**Computed band gap and effective hole mass for crystals that contain oxygen**

Using VASP with LDA, I obtained the band gap and effective hole mass of 10 crystals that contain oxygen, listed in the table below. The crystal structures had been relaxed with r2SCAN before these calculations.

| crystal | band gap (eV) | hole mass (mₑ) |
|---|---|---|
| GeC3O8 (C2) | 4.259 | 2.0 |
| LaAl2BiO6 (R32) | 2.652 | 1.8 |
| Cs2BiSbO4 (C2) | 2.213 | 3.7 |
| K2BiSbO4 (C2) | 1.668 | 1.6 |
| YNbO4 (P-4m2) | 1.616 | 1.4 |
| TiSi2GeO8 (Immm) | 1.477 | 1.5 |
| LuNbO4 (P-4m2) | 1.358 | 1.5 |
| MgZn4O5 (I-4m2) | 1.038 | 0.6 |
| Sr2Ca2BiSbO (I4mm) | 0.726 | 0.2 |
| Mg2BiSb3O12 (Cmm2) | 0.567 | 1.5 |

Of the crystals in the table, GeC3O8 has the largest band gap (4.259 eV) and Mg2BiSb3O12 the smallest (0.567 eV). There is a general tendency for the band gap to be larger when the effective hole mass is larger. For LuNbO4 and YNbO4, the trend is reversed: LuNbO4 has the larger effective hole mass of the two (1.5 mₑ and 1.4 mₑ), but the band gap of LuNbO4 (1.358 eV) is smaller than that of YNbO4 (1.616 eV). Another exception concerns Mg2BiSb3O12 and MgZn4O5. Although the effective hole mass of Mg2BiSb3O12 is larger (1.5 mₑ compared with 0.6 mₑ), its band gap (0.567 eV) is smaller than that of MgZn4O5 (1.038 eV).